Listed below are 14 crystals that contain gold together with their maximum zone-centre phonon frequency without LO shift and volume per atom. These quantities were computed with SevenNet-l3i5, and the calculations were run in SevenNet.

| crystal | structure | max. phonon at Γ, no LO shift (cm⁻¹) | volume per atom (Å³) |
|---|---|---|---|
| AlAuSb4O12 | P2/m | 645 | 12.520 |
| Ta6CuAu | Pm-3 | 195 | 17.558 |
| Cd2AuPtPb2 | F222 | 150 | 24.114 |
| Cu5Au3O4 | C2 | 621 | 14.464 |
| CoNi2AuSi4 | Pm | 402 | 13.344 |
| ScAu2 | cubic Laves | 208 | 19.691 |
| AuReO4 | I4_1/a | 898 | 15.240 |
| InAuAs2 | P4/mmm | 160 | 21.370 |
| Mn2Ni4AuSi | R-3m | 332 | 12.449 |
| Li2AuCl3 | P-3m1 | 355 | 18.855 |
| Li2AuAsSe4 | P-42m | 316 | 25.200 |
| AuPdSn4 | P4/mmm | 104 | 24.915 |
| In3Ni2Au | Cccm | 228 | 19.466 |
| CoAuSi2 | Pmn2_1 | 363 | 14.760 |

The values of the volume per atom span the interval between 12.449 Å³, found for Mn2Ni4AuSi, and 25.200 Å³, found for Li2AuAsSe4. In general, the maximum zone-centre phonon frequency without LO shift tends to be lower where the volume per atom is larger. AuReO4 and Mn2Ni4AuSi do not follow the tendency. The volume per atom is 15.240 Å³ for AuReO4 and 12.449 Å³ for Mn2Ni4AuSi, so larger for AuReO4, while the maximum zone-centre phonon frequency without LO shift of AuReO4 (898 cm⁻¹) is higher than that of Mn2Ni4AuSi (332 cm⁻¹). In the comparison of Li2AuAsSe4 with Ta6CuAu, the expected relation is again not observed: Li2AuAsSe4 shows the larger volume per atom (25.200 Å³ versus 17.558 Å³), and yet its maximum zone-centre phonon frequency without LO shift of 316 cm⁻¹ is higher than the value of 195 cm⁻¹ for Ta6CuAu. Taken as a group, the 3 crystals that contain silicon reach a mean volume per atom of 13.518 Å³. The mean for the rest of the table is 19.399 Å³.